Here are 10 crystals of the CsCl type with their lattice parameters a, calculated with PBEsol+D4 using VASP. As for the mean atomic mass, that is taken from the formula rather than calculated.

| crystal | a (Å) | mean atomic mass (u) |
|---|---|---|
| YCu | 3.40 | 76.23 |
| PbS | 3.55 | 119.63 |
| PbSe | 3.67 | 143.09 |
| WS | 2.97 | 107.95 |
| InPd | 3.23 | 110.62 |
| ZnCu | 2.89 | 64.46 |
| AlRu | 2.96 | 64.03 |
| TiCo | 2.92 | 53.40 |
| PbTe | 3.88 | 167.40 |
| TaTe | 3.36 | 154.27 |

Where the mean atomic mass is higher, the lattice parameter a tends to be larger too. InPd doesn't follow this. Its mean atomic mass is higher than that of YCu (110.62 u against 76.23 u), yet its lattice parameter a, 3.23 Å, is smaller than the 3.40 Å of YCu. Comparing TaTe with PbS also breaks the pattern. With 154.27 u, TaTe has the higher mean atomic mass of the two (against 119.63 u for PbS), while its lattice parameter a of 3.36 Å is smaller than the 3.55 Å of PbS. In the series PbS 3.55 Å, PbSe 3.67 Å, PbTe 3.88 Å, only one element changes, moving down its group, and the lattice parameter a goes up every time. In terms of lattice parameter a, the range runs from 2.89 Å for ZnCu up to 3.88 Å for PbTe.